# Gap between filled and empty levels and maximum atomic spin moment calculated for point defects in crystals that contain chlorine

Here the gap between filled and empty levels and maximum atomic spin moment of 9 point defects in crystals that contain chlorine are shown. Each value was calculated in GPAW, with PBE as the method. A different method, PBEsol, had been used to relax the crystal structures before these calculations were made.

```
crystal    crystal structure                                                                 defect  gap between filled and empty levels (eV)  max. spin moment of an atom (μB)
Li3ClO                 Pm-3m                                             Te-doped, cell of 40 atoms                                     0.000                              0.21
Li5AgCl6               P-3m1                                             Se-doped, cell of 48 atoms                                     0.000                              0.30
KCl                rock salt                                             Se-doped, cell of 32 atoms                                     0.000                              0.35
NaClO4                  Cmcm                                           Cl vacancy, cell of 35 atoms                                     0.409                              0.50
ZrHfN2Cl2                  –                                      In-doped, sheet, cell of 24 atoms                                     0.526                              0.22
CsCl               CsCl type                                      Cl interstitial, cell of 33 atoms                                     0.660                              0.23
ScTeCl                     –                                                        14.3% Si, sheet                                     0.662                              0.21
LiCl                    Immm  Cl vacancy, +1.5% biaxial strain in the (110) plane, cell of 53 atoms                                     0.830                              0.01
Li6MgCl8               Fm-3m                                             Co-doped, cell of 30 atoms                                     1.507                              1.77
```

In this table, maximum atomic spin moment and gap between filled and empty levels are not related in any clear way.